## Net spin moment per atom and density of states near the Fermi level of films with (10-10) faces

Using SIESTA 5.4.2 with PBEsol, I obtained net spin moment per atom and density of states near the Fermi level for 7 films with (10-10) faces. These are listed in the table. Before these calculations, I had relaxed the crystal structures with PBE.

```
crystal         crystal structure                   film  net moment per atom (μB)  DOS within 0.2 eV of the Fermi level (states/eV per atom)
Co2Rh(10-10)            CdI2 type                 11.3 Å                      1.38                                                      1.316
Zr2VN3(10-10)                   –  8 Å, V at the surface                      0.16                                                      0.612
NbMnAs2(10-10)              P-3m1                  9.3 Å                      0.88                                                      0.729
CrSb(10-10)             NiAs type                 10.4 Å                      1.49                                                      0.435
MnCdTe2(10-10)              P-3m1                 11.0 Å                      1.22                                                      0.295
CoRh(10-10)                  R-3m                  4.6 Å                      1.35                                                      1.557
CoRu(10-10)                 P-3m1                  9.2 Å                      0.81                                                      1.212
```

- Of all the crystals, CoRh(10-10) has the highest density of states near the Fermi level, at 1.557 states/eV per atom, and MnCdTe2(10-10) has the lowest, at 0.295 states/eV per atom.
- Within this set, the net spin moment per atom does not follow the density of states near the Fermi level in any recognizable manner.
- I separated the 3 crystals that contain cobalt from the rest. Their mean density of states near the Fermi level is 1.362 states/eV per atom, that of the rest 0.518 states/eV per atom.